### Calculated mean nearest-neighbour distance and density of crystals that contain titanium

This table gives calculated mean nearest-neighbour distance and density for 14 crystals that contain titanium. The calculations used PET-MAD-S 1.6 and were run in UPET.

```
crystal      structure  mean nearest-neighbour distance (Å)  density (g/cm³)
TiZnCdPd          Pmm2                                2.719             8.42
Cs2TiCu2Se4   P4_2/mcm                                2.707             5.08
TiRh            P4/mmm                                2.692             8.44
TiVGe2            Immm                                2.574             6.69
TiTa2VSi8           Cm                                2.466             6.76
TiZnCu2Se4         I-4                                2.419             5.25
ZrHfTi2S8         P422                                2.383             4.38
Ti8Al4CN3        P-3m1                                2.271             4.24
TiNb3N4          P-6m2                                2.205             7.47
TiHgO3            R-3c                                2.032             8.60
Zr2HfTiO8           P1                                1.987             6.51
TiWO4             Pmmm                                1.959             7.55
ThTi2O6           C2/c                                1.957             6.45
Ti2SnO6             C2                                1.820             3.09
```

TiHgO3 has the highest density in the table, at 8.60 g/cm³. Ti2SnO6 has the lowest density, at 3.09 g/cm³. The mean nearest-neighbour distance does not follow the density in any clear way. The density of TiRh (8.44 g/cm³) is close to that of TiHgO3 (8.60 g/cm³). Their mean nearest-neighbour distance, however, differs clearly, at 2.692 Å against 2.032 Å.